Calculations with SevenNet-l3i5 in SevenNet were carried out for 9 crystals of space group P2/m, and the resulting shear modulus, Poisson's ratio and density are tabulated below. The mean atomic mass is not a result of the calculations but follows directly from the chemical formula.

```
crystal     shear modulus (GPa)  Poisson's ratio  mean atomic mass (u)  density (g/cm³)
CoCuAu2Sn4                   20           0.3852                 123.9             10.0
GaInTeSe                     17           0.2820                  97.8              6.0
NiMo                         45           0.4105                  77.3              9.7
YSc2AlN4                    101           0.2812                  32.7              4.6
HfTiCr2N4                    52           0.3647                  48.3              8.4
NbMo3                        45           0.4142                  95.2              9.6
LiScNbS4                     22           0.2740                  39.0              3.3
Na3Co3GeO8                   44           0.3243                  29.8              4.7
Mn2CoNi                     134           0.2822                  56.9              9.0
```

If the crystals are compared pairwise, the one with the higher Poisson's ratio mostly also has the higher density. If NbMo3 is compared with CoCuAu2Sn4, the tendency is seen to be reversed. The Poisson's ratio of NbMo3 (0.4142) is higher than that of CoCuAu2Sn4 (0.3852), whereas its density (9.6 g/cm³) is lower than that of CoCuAu2Sn4 (10.0 g/cm³). Of the crystals listed, NbMo3 has the highest Poisson's ratio (0.4142), while LiScNbS4 has the lowest Poisson's ratio (0.2740). Although the Poisson's ratio is almost equal for YSc2AlN4 (0.2812) and Mn2CoNi (0.2822), a clear difference in density is found, 4.6 g/cm³ compared with 9.0 g/cm³.